This table covers 8 crystals that contain gallium. For each crystal it gives the elastic constant C13 and Debye temperature. The values come from calculations with PBEsol in the unnamed plane-wave code.

| crystal | structure | C13 (GPa) | elastic Debye temperature (K) |
|---|---|---|---|
| GaCuHg2Se4 | I-4 | 52 | 195.7 |
| AlGaIn2Sb4 | P-4m2 | 35 | 220.2 |
| SrGa3Pt | I4mm | 67 | 243.4 |
| ScGaAu | P6_3mc | 73 | 283.1 |
| Al2GaB3Sb6 | P3m1 | 35 | 303.7 |
| TaGa3 | I4/mmm | 72 | 382.0 |
| ScAlGa2O6 | R3 | 122 | 662.9 |
| GaAlN2 | P4/mmm | 174 | 891.8 |

No crystal in the table has a Debye temperature above that of GaAlN2, which is 891.8 K. No crystal has one below that of GaCuHg2Se4, which is 195.7 K. The Debye temperature and the elastic constant C13 tend to rise together. There may be exceptions.

The tendency does not hold for Al2GaB3Sb6 and SrGa3Pt. The Debye temperature of Al2GaB3Sb6 is 303.7 K, that of SrGa3Pt is 243.4 K. The elastic constant C13 of Al2GaB3Sb6 is 35 GPa, that of SrGa3Pt is 67 GPa, so it is lower for Al2GaB3Sb6. 4 crystals in the table contain aluminium. Their mean Debye temperature is 519.6 K. The mean for the others is 276.1 K.